# Crystals that contain oxygen: calculated band gaps

The table lists the band gaps of 14 crystals that contain oxygen, as calculated with PBEsol+D3 in SIESTA 5.4.2. Relaxation of the crystal structures was carried out earlier with PBE. The mean atomic mass is included for reference and follows from the formula rather than from the calculations.

```
crystal            band gap (eV)  mean atomic mass (u)
SiO2 (P2_12_12_1)          6.065                  20.0
MgSiO3 (R32)               4.675                  20.1
Si2GeO6 (C2)               4.520                  25.0
SiGeO4 (Cc)                4.018                  27.5
AlGaO3 (R3c)               3.505                  28.9
MgGa2O4 (spinel)           2.979                  32.5
LaInO3 (Pnma)              2.630                  60.3
Mg2SnO4 (Pbam)             2.542                  33.0
MgGa2O4 (Imma)             2.288                  32.5
MgZnO2 (P3m1)              1.752                  30.4
MgZnO2 (R3m)               1.508                  30.4
ZnO (wurtzite)             0.846                  40.7
GeSnO4 (I4_1/a)            0.702                  42.6
InCuO2 (P6_3/mmc)          0.160                  52.6
```

A tendency is seen for the mean atomic mass to fall as the band gap rises: a larger band gap mostly goes with a lower mean atomic mass. An exception is found in LaInO3 and MgZnO2 (R3m): the band gap of LaInO3 is larger (2.630 eV against 1.508 eV), yet its mean atomic mass is higher (60.3 u against 30.4 u). A mean band gap of 4.819 eV is found for the 4 crystals that contain silicon, compared with 1.891 eV for the rest. The band gap ranges from 0.160 eV for InCuO2 to 6.065 eV for SiO2.